# Calculated values of maximum zone-centre phonon frequency without LO shift and Young's modulus for crystals of space group R3m

For 10 crystals of space group R3m, we calculated the maximum zone-centre phonon frequency without LO shift and Young's modulus with PBEsol, using VASP. The results are given below.

| crystal | max. phonon at Γ, no LO shift (cm⁻¹) | Young's modulus (GPa) |
|---|---|---|
| GaHgSbSe | 227 | 59.75 |
| GaBN2 | 1067 | 340.94 |
| LiAuI2 | 288 | 16.60 |
| Li2Mg2CO | 616 | 125.31 |
| Ga3In2N5 | 697 | 191.18 |
| Ga3B2P5 | 749 | 171.30 |
| AlIn4Sb5 | 306 | 55.02 |
| TlSiP | 457 | 87.32 |
| In4AsP2N | 498 | 77.93 |
| Ga2Cd3O6 | 564 | 50.86 |

Of the crystals in the table, GaBN2 has the highest maximum zone-centre phonon frequency without LO shift (1067 cm⁻¹) and GaHgSbSe the lowest maximum zone-centre phonon frequency without LO shift (227 cm⁻¹). A higher Young's modulus is, in most cases, accompanied by a higher maximum zone-centre phonon frequency without LO shift. GaHgSbSe departs from this trend. Its Young's modulus is higher than that of Ga2Cd3O6 (59.75 GPa against 50.86 GPa), yet its maximum zone-centre phonon frequency without LO shift is lower (227 cm⁻¹ against 564 cm⁻¹).